For 7 point defects in crystals that contain oxygen I calculated the maximum atomic spin moment and maximum gap near the Fermi level with HSE06, using the unnamed code, and collected the results below. Structures: relaxed earlier with PBE, then used as they were.

```json
[
  {"crystal": "ScAlMgO4", "crystal structure": "R3m", "defect": "Cd-doped, cell of 28 atoms", "max. spin moment of an atom (μB)": 0.35, "max. gap near the Fermi level (eV)": 3.961},
  {"crystal": "ZnO", "crystal structure": "wurtzite", "defect": "N-doped, cell of 36 atoms", "max. spin moment of an atom (μB)": 0.45, "max. gap near the Fermi level (eV)": 1.665},
  {"crystal": "La2O3", "crystal structure": "P-3m1", "defect": "N-doped, cell of 30 atoms", "max. spin moment of an atom (μB)": 0.73, "max. gap near the Fermi level (eV)": 3.694},
  {"crystal": "SiO2", "crystal structure": "C222_1", "defect": "Si vacancy, cell of 35 atoms", "max. spin moment of an atom (μB)": 0.75, "max. gap near the Fermi level (eV)": 3.156},
  {"crystal": "ZrTi3O8", "crystal structure": "C222", "defect": "Ti vacancy (site 2 of 2), cell of 35 atoms", "max. spin moment of an atom (μB)": 1.12, "max. gap near the Fermi level (eV)": 2.212},
  {"crystal": "WO3", "crystal structure": "P4/nmm", "defect": "W vacancy, cell of 31 atoms", "max. spin moment of an atom (μB)": 2.20, "max. gap near the Fermi level (eV)": 0.546},
  {"crystal": "Mn3O4", "crystal structure": "I4_1/amd", "defect": "N-doped, cell of 28 atoms", "max. spin moment of an atom (μB)": 4.05, "max. gap near the Fermi level (eV)": 1.486}
]
```

- Cd-doped ScAlMgO4 has the largest maximum gap near the Fermi level in the table at 3.961 eV, and the W vacancy in WO3 the smallest at 0.546 eV.
- There is a rough inverse trend. A larger maximum atomic spin moment usually comes with a smaller maximum gap near the Fermi level.
- Compare the Si vacancy in SiO2 and N-doped ZnO: the Si vacancy in SiO2 has a maximum atomic spin moment of 0.75 μB and N-doped ZnO one of 0.45 μB, so the Si vacancy in SiO2 has the larger maximum atomic spin moment. Its maximum gap near the Fermi level is larger, though: 3.156 eV for the Si vacancy in SiO2, 1.665 eV for N-doped ZnO.